**Results for crystals of two elements: volume per atom and Debye temperature**

Below are 19 crystals of two elements with their volume per atom and Debye temperature, as calculated in UPET with PET-OMat-S+D3(BJ).

```json
[
  {"crystal": "InSb (zinc blende)", "volume per atom (Å³)": 35.19, "elastic Debye temperature (K)": 151.82},
  {"crystal": "CdTe (wurtzite)", "volume per atom (Å³)": 34.71, "elastic Debye temperature (K)": 150.00},
  {"crystal": "K2S (antifluorite)", "volume per atom (Å³)": 32.95, "elastic Debye temperature (K)": 224.03},
  {"crystal": "MgTe2 (Pa-3)", "volume per atom (Å³)": 28.36, "elastic Debye temperature (K)": 236.03},
  {"crystal": "InAs (Pa-3)", "volume per atom (Å³)": 25.81, "elastic Debye temperature (K)": 227.16},
  {"crystal": "InP (R-3m)", "volume per atom (Å³)": 25.70, "elastic Debye temperature (K)": 281.74},
  {"crystal": "ZnSe (wurtzite)", "volume per atom (Å³)": 22.68, "elastic Debye temperature (K)": 266.95},
  {"crystal": "MgS (zinc blende)", "volume per atom (Å³)": 22.25, "elastic Debye temperature (K)": 352.26},
  {"crystal": "GaAs (Pa-3)", "volume per atom (Å³)": 21.00, "elastic Debye temperature (K)": 313.38},
  {"crystal": "AlAs (Pa-3)", "volume per atom (Å³)": 20.81, "elastic Debye temperature (K)": 370.06},
  {"crystal": "AlP (zinc blende)", "volume per atom (Å³)": 20.26, "elastic Debye temperature (K)": 544.45},
  {"crystal": "GaN (wurtzite)", "volume per atom (Å³)": 11.51, "elastic Debye temperature (K)": 638.66},
  {"crystal": "GaN (zinc blende)", "volume per atom (Å³)": 11.51, "elastic Debye temperature (K)": 616.96},
  {"crystal": "BP (R-3m)", "volume per atom (Å³)": 11.46, "elastic Debye temperature (K)": 1038.31},
  {"crystal": "SnO2 (Pa-3)", "volume per atom (Å³)": 11.36, "elastic Debye temperature (K)": 551.00},
  {"crystal": "ScN (rock salt)", "volume per atom (Å³)": 11.22, "elastic Debye temperature (K)": 892.93},
  {"crystal": "AlF3 (R-3c)", "volume per atom (Å³)": 11.05, "elastic Debye temperature (K)": 642.69},
  {"crystal": "Si3N4 (I-43d)", "volume per atom (Å³)": 9.59, "elastic Debye temperature (K)": 1063.56},
  {"crystal": "MgO (rock salt)", "volume per atom (Å³)": 9.34, "elastic Debye temperature (K)": 929.48}
]
```

On the whole, the volume per atom and the Debye temperature move in opposite directions: a larger volume per atom tends to come with a lower Debye temperature. BP and AlF3 do not follow this. The volume per atom of BP is larger (11.46 Å³ versus 11.05 Å³), but its Debye temperature of 1038.31 K is higher than the 642.69 K of AlF3. The same happens with GaN (wurtzite) and SnO2. Of the two, GaN (wurtzite) has the larger volume per atom (11.51 Å³ vs. 11.36 Å³), while its Debye temperature (638.66 K) is higher than that of SnO2 (551.00 K). The volume per atom hardly differs between BP (11.46 Å³) and SnO2 (11.36 Å³). The Debye temperature does, though: 1038.31 K for BP, 551.00 K for SnO2.